Computed mean nearest-neighbour distance, minimum optical phonon frequency and Poisson's ratio of crystals of space group Imm2

For 9 crystals of space group Imm2, the table reports the mean nearest-neighbour distance, minimum optical phonon frequency and Poisson's ratio. These are calculated values: LAMMPS was used with Stillinger-Weber throughout.

| crystal | mean nearest-neighbour distance (Å) | min. optical phonon at Γ (cm⁻¹) | Poisson's ratio |
|---|---|---|---|
| CdHg4Te5 | 2.7979 | 33 | 0.338 |
| Zn3CdHgSe5 | 2.4987 | 42 | 0.310 |
| CdHg4S5 | 2.5327 | 50 | 0.321 |
| Zn3Te2Se | 2.5250 | 77 | 0.320 |
| CdHg4Se5 | 2.6287 | 41 | 0.322 |
| Zn7SeS6 | 2.3523 | 49 | 0.354 |
| Zn4CdTeSe4 | 2.4998 | 50 | 0.312 |
| Zn4HgTe5 | 2.6559 | 40 | 0.333 |
| Zn3TeSe2 | 2.4942 | 90 | 0.307 |

The highest Poisson's ratio in the table belongs to Zn7SeS6, at 0.354. The lowest belongs to Zn3TeSe2, at 0.307. Crystals with a higher Poisson's ratio mostly have a lower minimum optical phonon frequency, though not in every case. Not every pair follows the trend. CdHg4S5, whose Poisson's ratio is higher than that of Zn3CdHgSe5 (0.321 versus 0.310), has a minimum optical phonon frequency of 50 cm⁻¹, which is higher than the 42 cm⁻¹ found for Zn3CdHgSe5. A further exception is Zn7SeS6 compared with CdHg4Se5: Zn7SeS6 has the higher Poisson's ratio (0.354 against 0.322), yet its minimum optical phonon frequency of 49 cm⁻¹ is higher than the 41 cm⁻¹ found for CdHg4Se5.